**Computed values of elastic constant C33, elastic constant C11 and elastic constant C44: crystals that contain yttrium**

The table lists elastic constant C33, elastic constant C11 and elastic constant C44 for 12 crystals that contain yttrium, calculated with PET-OMat-S+D3(BJ) in UPET. Unlike the other quantities, the mean atomic mass requires no calculation beyond the formula.

```
crystal,structure,C33 (GPa),C11 (GPa),C44 (GPa),mean atomic mass (u)
Y2Ni2SiTe,R3m,149,170.8,68.8,75
YScN2,R3m,210,187.6,29.4,40
YScIn2N4,R3m,319,329.3,90.8,52
YScN2,P4/mmm,368,356.4,137.2,40
Y2ScGaN4,R3m,339,312.4,78.8,44
YScGa2N4,I-4,148,199.2,73.8,41
YScN2,P-4m2,141,193.0,56.5,40
YScIn2N4,P4mm,295,308.1,116.6,52
Y2ScAlN4,R3m,391,331.5,122.2,38
YAgTeSe,R3m,73,101.1,15.4,101
YPS4,I-4,34,62.8,19.1,41
Y2ScInN4,R3m,320,325.4,92.3,49
```

YPS4 has the lowest elastic constant C11 in the table, at 62.8 GPa. The highest elastic constant C11, 356.4 GPa, is found for YScN2 (P4/mmm). A higher elastic constant C11 mostly goes with a higher elastic constant C44 in this set. Against the trend, YScIn2N4 (R3m), although its elastic constant C11 (329.3 GPa) is higher than that of YScIn2N4 (P4mm) (308.1 GPa), has an elastic constant C44 of 90.8 GPa, which is lower than the 116.6 GPa of YScIn2N4 (P4mm). Averaged over the 9 crystals that contain scandium, the elastic constant C11 is 282.5 GPa. Over the others it is 111.6 GPa. For Y2ScAlN4 331.5 GPa, Y2ScGaN4 312.4 GPa, Y2ScInN4 325.4 GPa, the elastic constant C11 is not monotonic in the position of the varied element within its group.